### Crystals that contain copper and their net spin moments per atom

For 11 crystals that contain copper, the table gives the net spin moments per atom. These values come from calculations with LDA, carried out in FLEUR. The structures used here were not relaxed with the same method. They had been relaxed earlier with PBEsol. The mean atomic mass in the table is taken from the formula rather than from the calculations.

| crystal | structure | mean atomic mass (u) | net moment per atom (μB) |
|---|---|---|---|
| MnCoCu3Pd3 | P-4m2 | 77.97 | 0.80 |
| Nd2CuO4 | I4/mmm | 59.43 | 0.80 |
| CoNiCu | Imm2 | 60.39 | 0.72 |
| FeCo3Cu3W | P-4m2 | 75.89 | 0.49 |
| LaNdCuO4 | I4mm | 58.67 | 0.39 |
| CoNi2Cu3 | Cm | 61.16 | 0.36 |
| CuRu3 | Cu3Au type | 91.69 | 0.22 |
| NiCu | Pmmn | 61.12 | 0.08 |
| NiCu2Pt | F-43m | 95.22 | 0.00 |
| Al3CoCu2 | P4/mmm | 44.50 | 0.00 |
| NiCu | CsCl type | 61.12 | 0.00 |

We see no systematic link between the net spin moment per atom and the mean atomic mass among these crystals.